Crystals of space group P1 that contain selenium, calculated bulk modulus and Young's modulus

We calculated bulk modulus and Young's modulus for 8 crystals of space group P1 that contain selenium with MACE-MPA-0. MACE was used for all runs. The results are listed below.

\begin{tabular}{lrr}
\hline
crystal & bulk modulus (GPa) & Young's modulus (GPa) \\
\hline
La8SeS7O4 & 72 & 81.68 \\
Hf2Sn2SeS7 & 68 & 71.62 \\
Sc2TeSeO & 46 & 58.51 \\
MgZn3Hg2Se6 & 48 & 48.94 \\
Mg3ZnHg2Se6 & 44 & 44.82 \\
MgZnCd2TeSe3 & 42 & 43.19 \\
GaInAg2TeSe3 & 41 & 36.14 \\
Cd2Pb2Te2SeS & 26 & 28.68 \\
\hline
\end{tabular}

For La8SeS7O4 the Young's modulus is 81.68 GPa, the highest value here. For Cd2Pb2Te2SeS it is 28.68 GPa, the lowest value. Crystals with a higher bulk modulus mostly have a higher Young's modulus as well. An exception: MgZn3Hg2Se6 has a higher bulk modulus than Sc2TeSeO (48 GPa against 46 GPa), yet its Young's modulus of 48.94 GPa is lower than the 58.51 GPa of Sc2TeSeO. Splitting the table, the 4 crystals that contain tellurium average 41.63 GPa in Young's modulus. The others average 61.77 GPa.